The table below lists the lattice parameter a and Poisson's ratio of 8 crystals of the CdI2 type. I calculated all values with PBE+D3(BJ) in the unnamed plane-wave code.

```
crystal	a (Å)	Poisson's ratio
ZrS2	3.635	0.214
PtSe2	3.773	0.242
GeSe2	3.600	0.291
ZrSe2	3.736	0.200
PtS2	3.584	0.184
HfS2	3.606	0.209
TiS2	3.360	0.192
RuSe2	3.536	0.381
```

Here the lattice parameter a and the Poisson's ratio appear to go their own ways. The 4 crystals that contain sulfur average 3.546 Å in lattice parameter a. The remaining ones average 3.661 Å.

The largest lattice parameter a in the table belongs to PtSe2, at 3.773 Å, and the smallest to TiS2, at 3.360 Å. Here only one element changes, going down a group, and the lattice parameter a shows no steady trend: TiS2 3.360 Å, ZrS2 3.635 Å, HfS2 3.606 Å.